**Computed volume per atom and formation energy for crystals that contain aluminium**

Using SevenNet with SevenNet-0, I obtained the volume per atom and formation energy of 10 crystals that contain aluminium, listed in the table below.

```
crystal               volume per atom (Å³)  formation energy (eV/atom)
Al2GaInSb4 (I-42m)                  31.721                     −0.1560
Al3In3SbAs3P2 (P31m)                26.297                     −0.3230
AlP (zinc blende)                   20.840                     −0.6539
AlGaCu2S4 (P-3m1)                   19.376                     −0.5272
TiNb2Al9 (C2/m)                     16.006                     −0.4134
Al5CuWMo (P4/mmm)                   14.802                     −0.2193
Ti2Al5Cu2Rh5 (P4mm)                 13.848                     −0.8166
AlB3Sb2N2 (P3m1)                    12.880                      0.1482
NbAlO4 (C2/m)                       12.214                     −2.7957
AlGa6N7 (C2/m)                       9.527                     −0.2662
```

The formation energy ranges from −2.7957 eV/atom for NbAlO4 to 0.1482 eV/atom for AlB3Sb2N2. In this table I see no clear relation between the formation energy and the volume per atom. Averaged over the 3 crystals that contain antimony, the formation energy is −0.1103 eV/atom. For the remaining crystals, the mean is −0.8132 eV/atom.